# Results for films with (10-10) faces: electron affinity, ionisation energy and minimum direct gap

Calculated electron affinity, ionisation energy and minimum direct gap for 14 films with (10-10) faces are tabulated here. Method: HSE06@PBE, program: GPAW 26.7.0. Before these runs, all structures were relaxed using PBE.

```
crystal            crystal structure                     film  electron affinity (eV)  ionisation energy (eV)  minimum direct gap (eV)
GaAs(10-10)                 wurtzite                   10.6 Å                     3.9                    5.27                    1.419
AlAuO2(10-10)               P6_3/mmc                    7.6 Å                     4.2                    5.31                    2.656
HgTe(10-10)                   P3_221                   17.8 Å                     4.1                    5.40                    1.343
ZnTe(10-10)                 wurtzite                   11.3 Å                     3.3                    5.70                    2.396
AlIn5N6(10-10)                  P31m                   15.8 Å                     4.8                    6.00                    1.233
Mg3Te2Se(10-10)               P6_3mc                    3.9 Å                     2.8                    6.20                    3.404
ZnSe(10-10)                 wurtzite                   10.5 Å                     3.8                    6.37                    2.575
AlN(10-10)                  wurtzite                   13.6 Å                     2.6                    6.56                    4.029
BN(10-10)                   wurtzite                    6.6 Å                     1.1                    6.57                    6.068
ZnS(10-10)                         –   13 Å, S at the surface                     3.5                    6.84                    3.302
GaInS3(10-10)                    R32                    7.4 Å                     4.8                    7.01                    2.251
AlInS3(10-10)                    R-3                    3.7 Å                     4.2                    7.12                    2.985
MgZn3Cd2O6(10-10)                  –  10 Å, Cd at the surface                     4.6                    7.17                    2.610
LuF3(10-10)                    P-3m1                   10.1 Å                     1.9                   11.06                    9.275
```

The minimum direct gap ranges from 1.233 eV for AlIn5N6(10-10) to 9.275 eV for LuF3(10-10). The electron affinity tends to fall as the minimum direct gap rises, with some exceptions. Not every pair follows this. For AlInS3(10-10) the minimum direct gap is 2.985 eV, for ZnTe(10-10) it is 2.396 eV, yet the electron affinity of AlInS3(10-10), at 4.2 eV, is larger than the 3.3 eV of ZnTe(10-10).